Density of states near the Fermi level and mean nearest-neighbour distance of crystals that contain carbon

What follows are the calculated density of states near the Fermi level and mean nearest-neighbour distance of 8 crystals that contain carbon. The method was r2SCAN, and the program was the unnamed code.

```
crystal          DOS within 0.2 eV of the Fermi level (states/eV per atom)  mean nearest-neighbour distance (Å)
Ge2C3 (R-3m)                                                         0.176                                 1.79
ZrWC2 (R-3m)                                                         0.272                                 2.23
TaNbC2 (P4/nmm)                                                      0.333                                 2.22
HfMoCN (P3m1)                                                        0.361                                 2.21
Mo2SiC (Pmm2)                                                        0.470                                 2.28
LiNiBC (P4/nmm)                                                      0.623                                 1.76
Ti3C2F (P-4m2)                                                       0.748                                 2.19
Zr3C (R-3c)                                                          0.821                                 2.31
```

The density of states near the Fermi level spans a range from 0.176 states/eV per atom for Ge2C3 to 0.821 states/eV per atom for Zr3C. In this table, the density of states near the Fermi level and the mean nearest-neighbour distance show no clear relation.